### Comparing crystals that contain sulfur by band gap, lattice thermal conductivity at 300 K and mean nearest-neighbour distance

Below you will find 9 crystals that contain sulfur. Their band gap, lattice thermal conductivity at 300 K and mean nearest-neighbour distance were calculated with r2SCAN, and the unnamed code was the program used. The column with the mean atomic mass is worked out from the formula and is not an output of the calculations.

```
crystal    structure  mean atomic mass (u)  band gap (eV)  lattice thermal conductivity at 300 K (W/(m K))  mean nearest-neighbour distance (Å)
Zn3CdS4        P-4m2                    55            2.2                                               13                                 2.36
Zn3CdS4         Pmm2                    55            2.2                                               13                                 2.36
CdZnS2        Pmn2_1                    60            2.0                                               10                                 2.38
Sr3SeS2        P-3m1                    68            2.7                                                7                                 3.05
CdS         wurtzite                    72            1.6                                               15                                 2.54
GaCuHg2S4        I-4                    83            0.2                                                1                                 2.36
Cd4TeS3        P-43m                    84            1.1                                                6                                 2.60
Cd2TeS         P-4m2                    96            0.9                                                5                                 2.64
Cd3Te2S         P3m1                   104            0.6                                                4                                 2.69
```

As a general pattern, the mean atomic mass tends to be lower where the lattice thermal conductivity at 300 K is higher. Some crystals may not follow it. Looking closely, CdS and CdZnS2 do not fit the pattern. The lattice thermal conductivity at 300 K is 15 W/(m K) for CdS and 10 W/(m K) for CdZnS2, while the mean atomic mass is 72 u for CdS and 60 u for CdZnS2, so the mean atomic mass of CdS is higher.